## Table of band gaps for crystals that contain oxygen

For 7 crystals that contain oxygen, the band gaps were calculated at the LDA level using CP2K. The results are collected in the following table. The geometries used here come from an earlier relaxation with r2SCAN. The mean atomic mass is not a result of the calculations. It follows directly from the chemical formula. It is known that LDA usually gives band gaps smaller than those measured.

```
crystal           band gap (eV)  mean atomic mass (u)
ScBiO3 (R3c)               2.96                  60.4
TiV3O8 (P2/m)              0.00                  27.4
La2Ti2O7 (Fd-3m)           2.79                  44.1
Ca2SnO4 (Pbam)             2.71                  37.6
Cr2FeO4 (spinel)           0.00                  32.0
Sc3O (P6_322)              0.00                  37.7
MgO (rock salt)            4.53                  20.2
```

Within this set, the mean atomic mass does not follow the band gap in any clear way.